# Mean nearest-neighbour distance and density of crystals of space group P321

Values of mean nearest-neighbour distance and density were computed with SevenNet-l3i5 in SevenNet for 10 crystals of space group P321. They are listed below.

| crystal | mean nearest-neighbour distance (Å) | density (g/cm³) |
|---|---|---|
| SiCO4 | 1.48 | 2.52 |
| Si3GeO8 | 1.63 | 2.36 |
| SnSiO4 | 1.76 | 2.93 |
| TiGeO4 | 1.78 | 2.52 |
| HfTiO4 | 1.87 | 3.06 |
| Si3SnC2 | 1.91 | 4.21 |
| LiAu2F6 | 2.03 | 6.40 |
| TaNbN2 | 2.10 | 10.70 |
| Si3Sn2C | 2.10 | 4.42 |
| Zr3Hf3O2 | 2.26 | 9.74 |

Zr3Hf3O2 has the largest mean nearest-neighbour distance (2.26 Å) and SiCO4 the smallest (1.48 Å). Crystals with a higher density mostly also have a larger mean nearest-neighbour distance. One exception is SiCO4. Its density is higher than that of Si3GeO8 (2.52 g/cm³ against 2.36 g/cm³), but its mean nearest-neighbour distance, 1.48 Å, is smaller than that of Si3GeO8, 1.63 Å.